### Density, Young's modulus and formation energy across crystals that contain silicon

For 11 crystals that contain silicon, the table gives the density, Young's modulus and formation energy as calculated with PET-OMat-S in UPET. Mean atomic masses come from the formulas, not from the calculations.

\begin{tabular}{lrrrrr}
\hline
crystal & structure & mean atomic mass (u) & density (g/cm³) & Young's modulus (GPa) & formation energy (eV/atom) \\
\hline
TaSi2 & Fddd & 79 & 8.91 & 299.44 & -0.4692 \\
Nb3CoNi4Si4 & Pm & 57 & 7.25 & 222.91 & -0.6102 \\
TaNb2Si6 & C222 & 59 & 6.69 & 305.31 & -0.5170 \\
Ni5Pd3Si8 & Cm & 52 & 6.56 & 155.70 & -0.4562 \\
TiNiSiGe & Pmn2\_1 & 52 & 6.20 & 127.77 & -0.3976 \\
V2NiPdSi2 & R3m & 54 & 5.94 & 53.89 & -0.0372 \\
Si4Ge7Pb3 & Cm & 89 & 5.62 & 73.92 & 0.1875 \\
CrSi2 & I4/mmm & 36 & 5.00 & 380.42 & -0.3657 \\
Si4Ge6SnPb & Cm & 73 & 4.91 & 92.52 & 0.0997 \\
Ag3SiP7 & P2\_1/m & 52 & 4.49 & 86.84 & -0.0398 \\
Si4Ge3Sn & Fmm2 & 56 & 4.01 & 110.00 & 0.0629 \\
\hline
\end{tabular}

On the whole, the Young's modulus is lower where the formation energy is higher. CrSi2 and Nb3CoNi4Si4 are an exception. With -0.3657 eV/atom against -0.6102 eV/atom, CrSi2 has the higher formation energy, yet its Young's modulus of 380.42 GPa is higher than the 222.91 GPa of Nb3CoNi4Si4. Si4Ge6SnPb also deviates. Its formation energy of 0.0997 eV/atom is higher than the -0.0372 eV/atom of V2NiPdSi2, but its Young's modulus of 92.52 GPa is higher than the 53.89 GPa of V2NiPdSi2. Whether every one of these crystals can actually be made is not settled by such calculations. Some exist only on paper.